The table lists the defect formation energy and maximum gap near the Fermi level of 15 point defects in crystals that contain zinc. All values were calculated with r2SCAN in VASP 6.6.1.

\begin{tabular}{lrrrr}
\hline
crystal & crystal structure & defect & defect formation energy (eV) & max. gap near the Fermi level (eV) \\
\hline
Mg3Zn5O8 & Cm & Mg-on-Zn antisite (site 2 of 4), cell of 32 atoms & -2.536 & 2.262 \\
ZnCd2Hg2S5 & Cm & Cd-on-Hg antisite (site 1 of 2), cell of 50 atoms & -1.211 & 0.927 \\
MgZn3Cd2O6 & Cm & Cd-on-Zn antisite (site 1 of 3), cell of 36 atoms & 1.223 & 0.861 \\
ZnCu2O4 & I4\_1/a & Cu-on-Zn antisite, cell of 28 atoms & 1.926 & 0.360 \\
ZnCd5Se4S2 & P3m1 & Zn interstitial, cell of 37 atoms & 1.995 & 0.598 \\
MgZn5Te3S3 & Pm & Zn-on-Te antisite (site 1 of 3), cell of 24 atoms & 3.437 & 0.208 \\
Zn5HgSe6 & Pm & Zn vacancy (site 1 of 5), cell of 23 atoms & 3.497 & 1.318 \\
ZnAl2Se4 & I-4 & Zn vacancy, cell of 34 atoms & 3.738 & 2.507 \\
InGaZnO4 & R3m & Zn interstitial, cell of 29 atoms & 4.114 & 1.341 \\
Mg2ZnCdO4 & P4/mmm & O vacancy (next to 2 Cd and 4 Mg), cell of 31 atoms & 4.393 & 1.736 \\
ZnCdC2O6 & R-3 & O vacancy, cell of 39 atoms & 4.512 & 3.411 \\
ZnN6 & C2 & Zn vacancy, cell of 27 atoms & 4.977 & 3.533 \\
Mg2ZnO3 & P2\_1/m & O vacancy (next to 3 Mg and 3 Zn), cell of 23 atoms & 5.619 & 2.737 \\
ZnAl4CdO8 & F-43m & O vacancy (next to 3 Al and 1 Zn), cell of 27 atoms & 6.374 & 2.504 \\
Ba2ZnMoO6 & Fm-3m & Zn-on-Mo antisite, cell of 40 atoms & 10.087 & 2.276 \\
\hline
\end{tabular}

In most cases, a larger maximum gap near the Fermi level goes with a higher defect formation energy. The Mg-on-Zn antisite in Mg3Zn5O8 runs against this tendency when compared with the Zn-on-Te antisite in MgZn5Te3S3. Its maximum gap near the Fermi level is larger, with 2.262 eV as opposed to 0.208 eV. Its defect formation energy, however, is lower, with −2.536 eV as opposed to 3.437 eV. A similar maximum gap near the Fermi level does not imply a similar defect formation energy. The Mg-on-Zn antisite in Mg3Zn5O8 and the Zn-on-Mo antisite in Ba2ZnMoO6 have maximum gaps near the Fermi level of 2.262 eV and 2.276 eV but defect formation energies of −2.536 eV and 10.087 eV. Only neutral defects are treated. The reference for the exchanged atoms is the pure elements.